## Table of elastic constant C33, shear modulus and density for a set of crystals that contain scandium

Using SevenNet 0.13.0 with SevenNet-0, we computed the elastic constant C33, shear modulus and density for a set of 15 crystals that contain scandium, listed in the table that follows. One column, the mean atomic mass, is simply worked out from the formula rather than calculated.

| crystal | structure | C33 (GPa) | shear modulus (GPa) | mean atomic mass (u) | density (g/cm³) |
|---|---|---|---|---|---|
| LiSc4Pb | P-6m2 | 98.9 | 8.3 | 65.66 | 4.6 |
| Lu5Sc3Te | P-62m | 78.9 | 13.4 | 126.37 | 7.8 |
| Sc2Cd3O6 | R3m | 183.3 | 27.3 | 47.56 | 5.3 |
| ScNiGe | P-62m | 173.7 | 37.8 | 58.76 | 6.3 |
| ScAlAg2O4 | P-3m1 | 360.8 | 39.5 | 43.96 | 5.7 |
| ScAl2N3 | I-4m2 | 239.3 | 69.2 | 23.49 | 3.3 |
| ScAlIn2O6 | R3 | 219.6 | 70.3 | 39.76 | 5.7 |
| Sc2AlGa3In2O12 | R3 | 220.8 | 66.6 | 37.38 | 5.6 |
| Sc3Al2InN6 | P3m1 | 212.8 | 53.6 | 32.31 | 4.0 |
| ScAlCu2O4 | P-3m1 | 464.3 | 50.0 | 32.88 | 4.7 |
| ScGa2InN4 | P-42m | 206.8 | 59.8 | 44.41 | 5.5 |
| YSc4N5 | R-3m | 335.9 | 101.3 | 33.88 | 4.6 |
| ScInCu2O4 | P-3m1 | 315.6 | 32.9 | 43.86 | 5.3 |
| ScAlN2 | R-3m | 500.3 | 107.7 | 24.99 | 4.1 |
| ScInO3 | R32 | 209.9 | 59.7 | 41.55 | 5.4 |

As a rule, though not without exceptions, a crystal with a higher shear modulus in this table has a lower mean atomic mass. Compare ScAlIn2O6 with Sc3Al2InN6: the shear modulus is higher for ScAlIn2O6 (70.3 GPa against 53.6 GPa), while the mean atomic mass is higher (39.76 u against 32.31 u). Splitting the table helps here: crystals that contain nitrogen (5 of them) average 78.3 GPa in shear modulus, the remaining ones 40.6 GPa. Among these crystals, ScAlN2 has the highest shear modulus, at 107.7 GPa, while LiSc4Pb has the lowest shear modulus, at 8.3 GPa.